**Table of electron affinity and band gap: films with (110) faces that contain germanium**

Listed here are the electron affinity and band gap of 14 films with (110) faces that contain germanium, as obtained from r2SCAN calculations run in VASP.

```
crystal       crystal structure              film  electron affinity (eV)  band gap (eV)
Ge3C2(110)                 Imm2            11.4 Å                     4.5           0.29
ZrGeTe4(110)             Cmc2_1            11.6 Å                     4.2           0.62
GeSn(110)           zinc blende  10.8 Å, H-capped                     3.8           0.77
MgGeP2(110)               I-42d             6.1 Å                     4.7           0.78
SiGe(110)                  Imm2  10.3 Å, H-capped                     3.6           1.00
Ga2GeS(110)               I-42d             7.9 Å                     3.9           1.23
GeSnSe2(110)             Cmc2_1             4.2 Å                     4.2           1.40
CdGeP2(110)               I-42d             4.0 Å                     4.4           1.42
Si3Ge(110)                 Pmma   6.9 Å, H-capped                     3.5           2.10
SiGe2Sn(110)              I-42d   4.2 Å, H-capped                     2.9           2.18
Ge2N2O(110)              Cmc2_1             9.8 Å                     4.3           2.49
GeO2(110)                rutile             6.3 Å                     5.9           2.57
LiGe2N3(110)             Cmc2_1            14.3 Å                     2.9           2.96
SiGeO4(110)              I4_1md             6.5 Å                     5.2           3.72
```

We see no clear connection between the band gap and the electron affinity of these crystals.